# Results for crystals that contain indium: shear modulus and elastic constant C33

Calculated shear modulus and elastic constant C33 for 18 crystals that contain indium are tabulated here. Method: PET-MAD-S 1.6, program: UPET.

```
crystal     structure  shear modulus (GPa)  C33 (GPa)
In7Sb2As4P        R3m                23.73      99.36
InTlN2           P3m1                43.56     192.10
AlGa2In3P6       P3m1                38.42     158.94
InAuPd2Sn2      P-3m1                 9.24      90.99
YSc2InAs4      I4/mmm                39.77     142.39
InPt6P         P4/mmm                36.32     251.72
GaInSbAs         P3m1                28.44     112.66
AlGa4InSb6       P3m1                27.49     103.48
GaInTe2        P4/mmm                21.62      82.06
AlGa4InP6        P3m1                45.06     173.14
In5Sb4As        I-4m2                22.21      64.49
GaInN2          P-4m2                77.26     224.67
YSc2In3N6        P3m1               110.00     358.12
GaIn4As5          I-4                27.96      80.53
Ga2InSb3        I-4m2                25.45      68.37
In3Sb2P          P3m1                22.15      91.17
YSc2In2N5         R3m               109.40     359.82
In2AsP          I-42d                26.90      82.56
```

Crystals with a higher elastic constant C33 mostly have a higher shear modulus. The comparison between In7Sb2As4P and GaIn4As5 breaks the pattern. The elastic constant C33 is 99.36 GPa for In7Sb2As4P and 80.53 GPa for GaIn4As5, but the shear modulus of In7Sb2As4P, 23.73 GPa, is lower than the 27.96 GPa found for GaIn4As5. Of the entries, 4 contain nitrogen. Their elastic constant C33 averages 283.68 GPa, that of the others 114.42 GPa. Of all entries, YSc2In2N5 has the highest elastic constant C33 at 359.82 GPa, while In5Sb4As has the lowest at 64.49 GPa.